The table below lists the formation energy and Poisson's ratio of 14 crystals of space group Pm, all calculated with PET-OMat-S in UPET 0.3.1.

<table>
<tr><th>crystal</th><th>formation energy (eV/atom)</th><th>Poisson's ratio</th></tr>
<tr><td>TaNb2PdSi4</td><td>−0.38</td><td>0.36</td></tr>
<tr><td>Fe9CoPdPt</td><td>−0.01</td><td>0.34</td></tr>
<tr><td>CoPt3Si2Ge2</td><td>−0.50</td><td>0.33</td></tr>
<tr><td>Ni4PdPt3Si8</td><td>−0.54</td><td>0.33</td></tr>
<tr><td>CoNi2Cu4Ir</td><td>0.05</td><td>0.32</td></tr>
<tr><td>CoPdPt2Si4</td><td>−0.61</td><td>0.32</td></tr>
<tr><td>Ni2PdIrSi4</td><td>−0.53</td><td>0.30</td></tr>
<tr><td>Ge3PbTe2SeS</td><td>−0.22</td><td>0.29</td></tr>
<tr><td>Ni3RuSi3Ge</td><td>−0.45</td><td>0.29</td></tr>
<tr><td>Si3Ge2SnN8</td><td>−0.48</td><td>0.28</td></tr>
<tr><td>AlIn7Sb2P6</td><td>−0.19</td><td>0.28</td></tr>
<tr><td>In4Sb2AsP</td><td>−0.13</td><td>0.27</td></tr>
<tr><td>In4SbAsP2</td><td>−0.16</td><td>0.27</td></tr>
<tr><td>HfTi2MoSi4</td><td>−0.64</td><td>0.26</td></tr>
</table>

Of all entries, CoNi2Cu4Ir shows the highest formation energy and HfTi2MoSi4 the lowest. Knowing the formation energy of a crystal in this set says little about its Poisson's ratio. If we separate the 8 crystals that contain silicon from the rest, their mean formation energy is −0.52 eV/atom, against −0.11 eV/atom for the others.

A calculation of this type cannot tell us whether each crystal is possible to make. Some of those listed have only been described on paper.